Table of density of states near the Fermi level and outward shift of the neighbours for point defects in crystals that contain tellurium

This table holds the density of states near the Fermi level and outward shift of the neighbours that I calculated for 12 point defects in crystals that contain tellurium. The calculations were done with PBE in the unnamed plane-wave code.

```
crystal,crystal structure,defect,DOS within 0.4 eV of the Fermi level (states/eV per atom),mean outward shift of neighbours (Å)
CdPbTe2,R-3m,"Pb-on-Te antisite, cell of 28 atoms",0.238,0.050
AlGa2In3Te4S4,Pm,"Ga-on-S antisite (site 2 of 4), cell of 28 atoms",0.263,0.024
MoTe2,–,"Mo-on-Te antisite (site 1 of 2), sheet, cell of 36 atoms",0.334,0.023
PtTe2,CdI2 type,"Pt-on-Te antisite, cell of 27 atoms",0.364,-0.137
AlAgTe2,R-3m,"Ag-on-Al antisite, cell of 52 atoms",0.376,0.107
In2TeSe,P4/mmm,"Se-on-In antisite (next to 4 Se and 2 Te), cell of 32 atoms",0.384,0.128
ZrSnTe4,–,"Te vacancy (next to 2 Sn and 1 Zr), sheet, cell of 35 atoms",0.401,0.322
Ge2TeSe2S,–,"Te-on-S antisite, sheet, cell of 36 atoms",0.414,0.111
GaInTe2,P4/mmm,"Ga vacancy, cell of 31 atoms",0.422,0.084
In2Te3,Immm,"Te vacancy (site 1 of 4), cell of 29 atoms",0.483,-0.091
Fe2TeO6,P4_2/mnm,"O vacancy (site 1 of 2), cell of 35 atoms",0.492,0.081
Zr6MnTe2,P-62m,"Mn-on-Zr antisite (13-fold site), cell of 27 atoms",0.871,-0.032
```

Comparing the density of states near the Fermi level with the outward shift of the neighbours, I find no consistent pattern. Of all the crystals, the Te vacancy in ZrSnTe4 has the largest outward shift of the neighbours, at 0.322 Å, and the Pt-on-Te antisite in PtTe2 has the smallest, at -0.137 Å.